Each row of the table is one of 12 point defects in crystals that contain tin, and the columns give the maximum shift of a host atom and outward shift of the neighbours. These values were obtained by calculation with PBEsol in the unnamed plane-wave code.

```
crystal	crystal structure	defect	max. shift of a host atom (Å)	mean outward shift of neighbours (Å)
Si5GeSnPb	Cm	Sn-on-Si antisite (site 3 of 3), cell of 32 atoms	0.19	0.183
Ge4Sn	C2/m	Sn-on-Ge antisite (site 2 of 4), cell of 30 atoms	0.14	0.133
Nb3Sn	Pm-3n	Nb-on-Sn antisite, cell of 32 atoms	0.03	-0.024
GeSnO4	P2/c	O vacancy (next to 1 Ge and 2 Sn), cell of 23 atoms	0.23	-0.037
La2Ni2Sn	P4/mbm	La vacancy, cell of 29 atoms	0.23	-0.046
SnC	P6_3mc	C vacancy (site 2 of 2), +0.8% biaxial strain in the (0001) plane, cell of 31 atoms	0.13	-0.059
AlAgSnTe4	I-4	Te vacancy, cell of 34 atoms	0.80	-0.110
CuAgHgSnTe4	I-4	Hg vacancy, cell of 31 atoms	0.28	-0.260
Ge7Sn	Pmn2_1	Ge vacancy (site 6 of 7), cell of 31 atoms	0.51	-0.274
Cd2Sn2Sb3P	C2	P vacancy, cell of 31 atoms	0.67	-0.451
Si3Ge5Sn2	C2	Sn vacancy, cell of 29 atoms	0.57	-0.465
Si7Sn3	R3m	Sn vacancy (site 3 of 3), cell of 29 atoms	0.79	-0.739
```

There is a tendency here, though not a strict law. A larger outward shift of the neighbours generally goes with a smaller maximum shift of a host atom. The Te vacancy in AlAgSnTe4 and the Sn vacancy in Si3Ge5Sn2 run against this tendency. The Te vacancy in AlAgSnTe4 has the larger outward shift of the neighbours of the two (-0.110 Å and -0.465 Å), while its maximum shift of a host atom is larger (0.80 Å and 0.57 Å).